**Crystals of three elements: Young's modulus and elastic constant C12**

Table contents: Young's modulus and elastic constant C12 of 7 crystals of three elements, from RPBE calculations performed with the unnamed code.

```json
[
  {"crystal": "Mg3GaN (Pm-3m)", "Young's modulus (GPa)": 118.0, "C12 (GPa)": 44.28},
  {"crystal": "CdHg2Se3 (P3m1)", "Young's modulus (GPa)": 36.9, "C12 (GPa)": 27.79},
  {"crystal": "CdHg2S3 (P3m1)", "Young's modulus (GPa)": 43.0, "C12 (GPa)": 33.57},
  {"crystal": "Mg3GaP (Pm-3m)", "Young's modulus (GPa)": 47.6, "C12 (GPa)": 19.41},
  {"crystal": "Mg3GaC (Pm-3m)", "Young's modulus (GPa)": 95.5, "C12 (GPa)": 32.51},
  {"crystal": "CdHg2Te3 (P3m1)", "Young's modulus (GPa)": 32.3, "C12 (GPa)": 20.93},
  {"crystal": "Al2NiRu (P4/mmm)", "Young's modulus (GPa)": 244.2, "C12 (GPa)": 122.58}
]
```

Among the listed crystals, elastic constant C12 is highest for Al2NiRu (122.58 GPa) and lowest for Mg3GaP (19.41 GPa). The data show a general trend of Young's modulus rising with elastic constant C12.

Compared with Mg3GaP, CdHg2Se3 has a higher elastic constant C12 (27.79 GPa against 19.41 GPa), while its Young's modulus is lower (36.9 GPa against 47.6 GPa). Moving down the group, the elastic constant C12 drops without interruption (CdHg2S3 33.57 GPa, CdHg2Se3 27.79 GPa, CdHg2Te3 20.93 GPa).